## Calculated density of states near the Fermi level and work function for films that contain palladium

This table contains calculated values of the density of states near the Fermi level and work function for 15 films that contain palladium. The calculations were made with PBE in CP2K 2026.2. The calculations were based on structures previously relaxed with PBEsol.

| crystal | crystal structure | film | DOS within 0.2 eV of the Fermi level (states/eV per atom) | work function (eV) |
|---|---|---|---|---|
| Pd2Ge(10-10) | P-62m | 11.6 Å | 0.3 | 4.46 |
| PdSe(11-20) | NiAs type | 5.7 Å | 0.5 | 4.91 |
| PdPtSi2(100) | Pmn2_1 | 7.1 Å | 0.4 | 4.83 |
| LaPd3(111) | Cu3Au type | 7.2 Å | 0.4 | 3.56 |
| PdPtSnSb(11-20) | P3m1 | 6.2 Å | 0.5 | 4.46 |
| Ni2PdSb4(001) | C2/m | 15.9 Å | 0.5 | 4.51 |
| NaPd3(100) | I4/mmm | 5.9 Å | 0.9 | 3.91 |
| AuPd3(111) | Cu3Au type | 9.1 Å | 1.5 | 5.28 |
| PdPtGe2(010) | P2_1/m | 3.6 Å | 0.4 | 4.84 |
| AuPd(11-20) | WC type | 8.4 Å | 0.9 | 5.10 |
| Pd2Si(10-10) | P-62m | 11.2 Å | 0.3 | 4.59 |
| PdBi2(010) | C2/m | 8.5 Å | 0.5 | 4.29 |
| Hf2Pd(110) | I4/mmm | 9.2 Å | 0.8 | 3.90 |
| ScPd3(111) | Cu3Au type | 4.6 Å | 0.6 | 4.39 |
| Pd4Se(001) | P-42_1c | 11.3 Å | 0.7 | 4.58 |

No systematic connection between the density of states near the Fermi level and the work function can be made out from the values listed. The largest work function in the table is found for AuPd3(111) (5.28 eV), the smallest for LaPd3(111) (3.56 eV).